## Defect formation energy and gap between filled and empty levels, point defects in crystals that contain cadmium

Table lists 9 point defects in crystals that contain cadmium with defect formation energy and gap between filled and empty levels, calculated with PBE in GPAW 26.7.0.

```
crystal    crystal structure                                                                      defect  defect formation energy (eV)  gap between filled and empty levels (eV)
MgCd4Te4S                 Cm                                  Cd vacancy (site 4 of 4), cell of 29 atoms                           2.8                                       0.0
MgCdSeS                  R3m                                            H interstitial, cell of 29 atoms                           1.8                                       0.0
CdS                    I-4m2  Li interstitial, −0.5% biaxial strain in the (001) plane, cell of 33 atoms                          −0.5                                       0.0
ZrCdSb2                 P3m1                                  Sb vacancy (8-fold site), cell of 35 atoms                           1.2                                       0.0
CdSiN2                   R3m                                                Cd vacancy, cell of 27 atoms                           1.6                                       0.0
Cd3TeSeS                P3m1                                          Te-on-S antisite, cell of 24 atoms                           0.3                                       0.1
Cd2TeSe                 P3m1                 Se-on-Cd antisite (next to 1 Se and 3 Te), cell of 36 atoms                           2.1                                       0.3
MgCd4Se5                 R3m                           Mg-on-Cd antisite (site 3 of 4), cell of 30 atoms                          −1.2                                       0.9
Cd3SiO5               P4/nmm                                   O vacancy (2-fold site), cell of 35 atoms                           4.2                                       1.0
```

Range of defect formation energy: from −1.2 eV for the Mg-on-Cd antisite in MgCd4Se5 to 4.2 eV for the O vacancy in Cd3SiO5. Defect formation energy and gap between filled and empty levels show no consistent trend here.

All defects are neutral, and defect energies are given for exchange of atoms with the pure elements.